# Crystals of two elements and their computed volume per atom, density of states near the Fermi level and Fermi velocity

Below are volume per atom, density of states near the Fermi level and Fermi velocity of 13 crystals of two elements. They come from LDA calculations run in GPAW 26.7.0. No calculation was needed for the mean atomic mass. The formula gives it.

```json
[
  {"crystal": "NiTe (NiAs type)", "volume per atom (Å³)": 17.1, "DOS within 0.2 eV of the Fermi level (states/eV per atom)": 0.52, "mean Fermi velocity (×10⁵ m/s)": 5.39, "mean atomic mass (u)": 93},
  {"crystal": "InAg (Fd-3m)", "volume per atom (Å³)": 19.4, "DOS within 0.2 eV of the Fermi level (states/eV per atom)": 0.39, "mean Fermi velocity (×10⁵ m/s)": 10.70, "mean atomic mass (u)": 111},
  {"crystal": "CoAg (NiAs type)", "volume per atom (Å³)": 13.2, "DOS within 0.2 eV of the Fermi level (states/eV per atom)": 1.21, "mean Fermi velocity (×10⁵ m/s)": 2.87, "mean atomic mass (u)": 83},
  {"crystal": "ZrAs (NiAs type)", "volume per atom (Å³)": 19.8, "DOS within 0.2 eV of the Fermi level (states/eV per atom)": 0.60, "mean Fermi velocity (×10⁵ m/s)": 4.19, "mean atomic mass (u)": 83},
  {"crystal": "AlAs (rock salt)", "volume per atom (Å³)": 17.7, "DOS within 0.2 eV of the Fermi level (states/eV per atom)": 0.39, "mean Fermi velocity (×10⁵ m/s)": 7.58, "mean atomic mass (u)": 51},
  {"crystal": "VB2 (P6/mmm)", "volume per atom (Å³)": 7.5, "DOS within 0.2 eV of the Fermi level (states/eV per atom)": 0.39, "mean Fermi velocity (×10⁵ m/s)": 5.11, "mean atomic mass (u)": 24},
  {"crystal": "NbTe2 (CdI2 type)", "volume per atom (Å³)": 24.4, "DOS within 0.2 eV of the Fermi level (states/eV per atom)": 0.63, "mean Fermi velocity (×10⁵ m/s)": 4.69, "mean atomic mass (u)": 116},
  {"crystal": "PdPb2 (I4/mmm)", "volume per atom (Å³)": 22.7, "DOS within 0.2 eV of the Fermi level (states/eV per atom)": 0.58, "mean Fermi velocity (×10⁵ m/s)": 8.00, "mean atomic mass (u)": 174},
  {"crystal": "GeSn (rock salt)", "volume per atom (Å³)": 22.5, "DOS within 0.2 eV of the Fermi level (states/eV per atom)": 0.52, "mean Fermi velocity (×10⁵ m/s)": 13.57, "mean atomic mass (u)": 96},
  {"crystal": "MnSi (CsCl type)", "volume per atom (Å³)": 10.4, "DOS within 0.2 eV of the Fermi level (states/eV per atom)": 0.90, "mean Fermi velocity (×10⁵ m/s)": 4.29, "mean atomic mass (u)": 42},
  {"crystal": "WMo2 (CdI2 type)", "volume per atom (Å³)": 15.1, "DOS within 0.2 eV of the Fermi level (states/eV per atom)": 0.56, "mean Fermi velocity (×10⁵ m/s)": 7.69, "mean atomic mass (u)": 125},
  {"crystal": "TiTa (R-3m)", "volume per atom (Å³)": 16.9, "DOS within 0.2 eV of the Fermi level (states/eV per atom)": 1.47, "mean Fermi velocity (×10⁵ m/s)": 4.34, "mean atomic mass (u)": 114},
  {"crystal": "InGe (zinc blende)", "volume per atom (Å³)": 27.4, "DOS within 0.2 eV of the Fermi level (states/eV per atom)": 0.63, "mean Fermi velocity (×10⁵ m/s)": 7.28, "mean atomic mass (u)": 94}
]
```

Crystals with a higher density of states near the Fermi level mostly have a lower Fermi velocity. PdPb2 and VB2 go against the tendency. The density of states near the Fermi level is higher for PdPb2, at 0.58 states/eV per atom against 0.39 states/eV per atom. Its Fermi velocity is still higher, at 8.00 ×10⁵ m/s against 5.11 ×10⁵ m/s.